# Computed values of electron affinity, minimum direct gap and ionisation energy for films that contain indium

GPAW calculations at the PBEsol+D3(BJ) level were carried out for 6 films that contain indium, and the resulting electron affinity, minimum direct gap and ionisation energy are tabulated below. Structural relaxation was carried out in advance with PBEsol.

| crystal | crystal structure | film | electron affinity (eV) | minimum direct gap (eV) | ionisation energy (eV) |
|---|---|---|---|---|---|
| InSe(001) | Pnnm | 10.3 Å | 4.819 | 0.64 | 5.36 |
| AlIn2SbP2(100) | Imm2 | 6.3 Å | 4.695 | 0.56 | 4.86 |
| In2SbP(11-20) | R3m | 6.6 Å | 4.504 | 0.52 | 4.80 |
| Ga2InAsP2(010) | Imm2 | 4.0 Å | 3.769 | 1.20 | 4.97 |
| GaInP2(11-20) | P3m1 | 4.0 Å | 3.724 | 1.97 | 5.60 |
| InAs(110) | zinc blende | 4.3 Å | 3.461 | 1.81 | 5.03 |

The highest ionisation energy in the table is found for GaInP2(11-20) (5.60 eV), the lowest for In2SbP(11-20) (4.80 eV). Crystals with a higher ionisation energy tend to have a larger minimum direct gap as well. Against this trend, the minimum direct gap of InSe(001) (0.64 eV) is smaller than that of Ga2InAsP2(010) (1.20 eV), even though the ionisation energy of InSe(001) (5.36 eV) is higher than that of Ga2InAsP2(010) (4.97 eV).